Minimum direct gaps of crystals of four elements

Calculations with PBE in VASP 6.6.1 gave the minimum direct gaps of 8 crystals of four elements. The table below shows the results. The geometries come from an earlier relaxation with PBEsol. The column for mean atomic mass is taken from the formula of each crystal. It is not a calculated result.

| crystal | mean atomic mass (u) | minimum direct gap (eV) |
|---|---|---|
| Y6ScAlN8 (C2/m) | 44.8 | 0.5 |
| Cd5TeSe2S2 (I-4m2) | 91.2 | 0.5 |
| BaSrIn2As2 (Pm) | 100.7 | 0.8 |
| Li12Au4SO11 (Amm2) | 38.5 | 1.7 |
| Ba2ZrPbO6 (Fm-3m) | 66.9 | 2.4 |
| Si2GeSnO8 (P2/m) | 31.3 | 2.5 |
| BaHf2PbO6 (Pmm2) | 79.8 | 3.7 |
| CsRbSr2I6 (P4/mmm) | 115.5 | 3.8 |

The mean minimum direct gap is 2.6 eV for the 4 crystals that contain oxygen. It is 1.4 eV for the rest. The mean atomic mass does not follow the minimum direct gap in any clear way here.